Below are 7 chlorine-doped crystals that contain sulfur with their maximum gap near the Fermi level, change in volume per atom and distance to the site's neighbours. We computed them with PBE+D3(BJ), using the unnamed plane-wave code.

| crystal | crystal structure | defect | max. gap near the Fermi level (eV) | change in volume (%) | mean distance to neighbours (Å) |
|---|---|---|---|---|---|
| WMo3Se3S5 | Pm | Cl-doped, cell of 24 atoms | 0.469 | −0.508 | 2.526 |
| Al2SeS | P-6m2 | Cl-doped, cell of 72 atoms | 1.062 | −0.234 | 2.519 |
| GaS | R-3m | Cl-doped, +2.4% biaxial strain in the (0001) plane, cell of 64 atoms | 0.799 | −0.193 | 2.558 |
| HfS2 | CdI2 type | Cl-doped, cell of 27 atoms | 0.984 | −0.104 | 2.672 |
| WS2 | R3m | Cl-doped, cell of 48 atoms | 0.852 | 0.056 | 2.505 |
| ZrHfS4 | P2/m | Cl-doped, +2% biaxial strain in the (100) plane, cell of 24 atoms | 1.009 | 0.518 | 2.727 |
| SnSeS | P3m1 | Cl-doped, −1.2% biaxial strain in the (0001) plane, cell of 27 atoms | 0.745 | 0.975 | 2.775 |

Across the table, the maximum gap near the Fermi level ranges from 0.469 eV for Cl-doped WMo3Se3S5 to 1.062 eV for Cl-doped Al2SeS. There is no clear trend between distance to the site's neighbours and maximum gap near the Fermi level among these crystals. Compare Cl-doped WMo3Se3S5 and Cl-doped Al2SeS. Their distance to the site's neighbours is almost the same, 2.526 Å and 2.519 Å, but the maximum gap near the Fermi level differs: 0.469 eV against 1.062 eV.